**Survey of minimum optical phonon frequency and lattice parameter a across crystals of space group P3m1**

Calculations with PBEsol+D3 in SIESTA provided the minimum optical phonon frequency and lattice parameter a of 10 crystals of space group P3m1, which are presented in the following table. The mean atomic mass requires no calculation of the kind reported here, since it is fixed by the chemical formula.

```
crystal     min. optical phonon at Γ (cm⁻¹)  a (Å)  mean atomic mass (u)
Al2CS                                144.96   3.43                  24.5
Si2PbC3                              104.71   3.29                  49.9
Al2SbP                                60.15   4.09                  51.7
GaInP2                                55.84   3.98                  61.6
Al2SbAs                               52.95   4.17                  62.7
Zn2TeSe                               39.72   4.14                  84.3
ZnCdSe2                               29.79   4.12                  83.9
Zn3Te2Se                              29.15   4.20                  88.4
GaIn3Se4                              23.40   3.95                  91.3
MgCd3Se2S2                            19.07   4.15                  72.9
```

An inverse relation between minimum optical phonon frequency and mean atomic mass is apparent. Crystals whose minimum optical phonon frequency is higher generally have a lower mean atomic mass, though not in every case. Zn2TeSe and MgCd3Se2S2 go against this tendency. Zn2TeSe has the higher minimum optical phonon frequency of the two (39.72 cm⁻¹ against 19.07 cm⁻¹). Yet its mean atomic mass is higher: 84.3 u against 72.9 u. Taking separately the 5 crystals that contain selenium, one finds a mean minimum optical phonon frequency of 28.23 cm⁻¹ for them and of 83.72 cm⁻¹ for the rest.